**Maximum atomic spin moment, density and lattice parameter a across crystals of space group F-43m that contain hydrogen, computed values**

For 8 crystals of space group F-43m that contain hydrogen we computed the maximum atomic spin moment, density and lattice parameter a with PBEsol in GPAW 26.7.0, and the results are collected in the table. Unlike the other columns, the mean atomic mass needs no calculation. It follows from the formula.

```
crystal   max. spin moment of an atom (μB)  mean atomic mass (u)  density (g/cm³)   a (Å)
SrLiTiH6                               0.6                  16.5            2.269  7.5744
CaTiCuH6                               0.7                  17.5            2.747  7.2492
SrTiCuH6                               0.7                  22.8            3.354  7.4053
CsNaMnH6                               3.0                  24.1            2.552  8.2644
CsKMnH6                                3.0                  25.9            2.527  8.4919
BaTiCuH6                               0.7                  28.3            3.894  7.5747
CsRbMnH6                               3.0                  31.0            2.888  8.6291
TiCuPbH6                               0.4                  36.1            5.671  7.2446
```

If you compare two crystals from the table, the one with the larger maximum atomic spin moment usually also has the larger lattice parameter a. An example that breaks the trend is CaTiCuH6, which has a larger maximum atomic spin moment than SrLiTiH6 (0.7 μB and 0.6 μB) but a lattice parameter a that is smaller (7.2492 Å and 7.5744 Å). If we split the table into the 5 crystals that contain titanium and the rest, the mean lattice parameter a comes out at 7.4096 Å and 8.4618 Å respectively. The lattice parameter a rises step by step in the series CaTiCuH6 7.2492 Å, SrTiCuH6 7.4053 Å, BaTiCuH6 7.5747 Å, where only one element changes, each time to the one below it in the same group. The lattice parameter a spans the range from 7.2446 Å for TiCuPbH6 to 8.6291 Å for CsRbMnH6.